## Maximum atomic spin moment, change in volume per atom and distance to the site's neighbours of point defects in crystals that contain silver, calculated values

Using VASP with PBE, the maximum atomic spin moment, change in volume per atom and distance to the site's neighbours were calculated for 10 point defects in crystals that contain silver, and the results are collected below.

\begin{tabular}{lrrrrr}
\hline
crystal & crystal structure & defect & max. spin moment of an atom (μB) & change in volume (\%) & mean distance to neighbours (Å) \\
\hline
YAgO2 & P6\_3/mmc & Hg-doped, +1.2\% biaxial strain in the (0001) plane, cell of 32 atoms & 0.252 & 1.18 & 2.2737 \\
CuAgS & Pnma & 12.5\% Mn & 3.653 & 4.36 & 2.3298 \\
CrAgO2 & R-3m & Pb-doped, cell of 28 atoms & 2.762 & 2.08 & 2.3349 \\
Zn5Ni4Ag & P4/mmm & 25\% Fe & 2.388 & 1.02 & 2.6483 \\
AlAgRhRu & F-43m & Mn-doped, cell of 32 atoms & 3.756 & 0.34 & 2.7090 \\
Ni3Ag3Sn2 & P-4m2 & 16.7\% Fe & 2.349 & 0.63 & 2.7106 \\
AgPt3 & Cu3Au type & Mn-doped, cell of 32 atoms & 3.771 & -0.61 & 2.7812 \\
LiMg3Ag4 & Im-3m & Mn-doped, cell of 32 atoms & 4.003 & -0.07 & 2.8546 \\
Ag & fcc & 12.5\% Fe & 3.025 & -2.79 & 2.9042 \\
EuAg4Sb2 & R-3m & 25\% Au & 6.573 & 0.52 & 2.9186 \\
\hline
\end{tabular}

In general, the distance to the site's neighbours is smaller where the change in volume per atom is larger, although the trend is not strict. The tendency does not hold for EuAg4Sb2 with 25% Au and Mn-doped AgPt3. Although EuAg4Sb2 with 25% Au has a larger change in volume per atom (0.52 %, against -0.61 % for Mn-doped AgPt3), its distance to the site's neighbours of 2.9186 Å is larger than the 2.7812 Å of Mn-doped AgPt3. Of all entries, the change in volume per atom is largest for CuAgS with 12.5% Mn, at 4.36 %, and smallest for Ag with 12.5% Fe, at -2.79 %.